Fermi velocity, density of states near the Fermi level and Drude plasma energy across a set of elemental crystals

I ran PBE calculations in SIESTA for 14 elemental crystals, and the table gives the resulting Fermi velocity, density of states near the Fermi level and Drude plasma energy.

| crystal | mean Fermi velocity (×10⁵ m/s) | DOS within 0.2 eV of the Fermi level (states/eV per atom) | Drude plasma energy (eV) |
|---|---|---|---|
| Sn (I4/mmm) | 14.949 | 0.546 | 10.7 |
| Sn (fcc) | 14.767 | 0.539 | 10.5 |
| Sn (bcc) | 14.426 | 0.595 | 11.0 |
| Ag (fcc) | 14.183 | 0.270 | 9.1 |
| Ag (hcp) | 13.609 | 0.285 | 9.0 |
| Pb (bcc) | 12.809 | 0.604 | 9.2 |
| Sn (I4_1/amd) | 12.462 | 0.503 | 8.9 |
| Na (C2/m) | 10.564 | 0.451 | 6.1 |
| K (bcc) | 9.505 | 0.652 | 4.6 |
| Zr (fcc) | 4.826 | 1.510 | 6.6 |
| V (bcc) | 3.892 | 1.790 | 8.0 |
| Ca (hcp) | 3.684 | 1.076 | 3.6 |
| Lu (hcp) | 2.938 | 1.712 | 4.1 |
| Y (bcc) | 2.700 | 2.545 | 4.3 |

The Drude plasma energy ranged from 3.6 eV for Ca up to 11.0 eV for Sn (bcc). There was a general tendency for a higher Fermi velocity to go with a higher Drude plasma energy. This did not hold for Na compared with V. With a higher Fermi velocity of 10.564 ×10⁵ m/s against 3.892 ×10⁵ m/s, Na still had a lower Drude plasma energy, 6.1 eV against 8.0 eV. Ca and Y broke the trend as well: Ca had the higher Fermi velocity (3.684 ×10⁵ m/s against 2.700 ×10⁵ m/s), yet its Drude plasma energy was lower than that of Y (3.6 eV against 4.3 eV). Averaged over the 4 crystals that contain tin, the Drude plasma energy was 10.3 eV. For the others the mean was 6.5 eV.